For 9 crystals that contain oxygen, the table gives the effective electron mass and effective hole mass. These are calculated values, obtained with PBE in CP2K 2026.2. All calculations start from structures relaxed with LDA. Note that the mean atomic mass comes from the formula alone, not from the calculations.

```
crystal             mean atomic mass (u)  electron mass (mₑ)  hole mass (mₑ)
ZrSnPb2O6 (P4/mmm)                    72               0.268           0.454
Ta2VSbO10 (Pm)                        50               0.831           1.802
TaSn2BiO6 (I4/m)                      72               0.351           0.469
TiSnPb2O6 (P4mm)                      68               0.477           0.545
LaScO3 (C2/m)                         46               1.265           2.217
TaAlGe2O6 (Fm-3m)                     45               0.276           0.415
Sr2NbAlO6 (P4/mmm)                    39               0.402           1.340
SiGeN2O (Cm)                          29               0.472           2.681
Sr2ScNbO6 (Amm2)                      41               0.944           1.530
```

Crystals with a larger effective electron mass mostly have a larger effective hole mass as well, though the trend is not strict. One exception is Sr2ScNbO6, with an effective electron mass of 0.944 mₑ and an effective hole mass of 1.530 mₑ, compared with SiGeN2O, with an effective electron mass of 0.472 mₑ and an effective hole mass of 2.681 mₑ. Its effective electron mass is larger, but its effective hole mass is smaller. The effective hole mass is largest for SiGeN2O, with 2.681 mₑ, and smallest for TaAlGe2O6, with 0.415 mₑ. Averaged over the 3 crystals that contain tin, the effective hole mass is 0.489 mₑ. For the rest of the table it is 1.664 mₑ. The effective electron mass of TiSnPb2O6 (0.477 mₑ) is close to that of SiGeN2O (0.472 mₑ), yet their effective hole mass differs clearly, at 0.545 mₑ and 2.681 mₑ.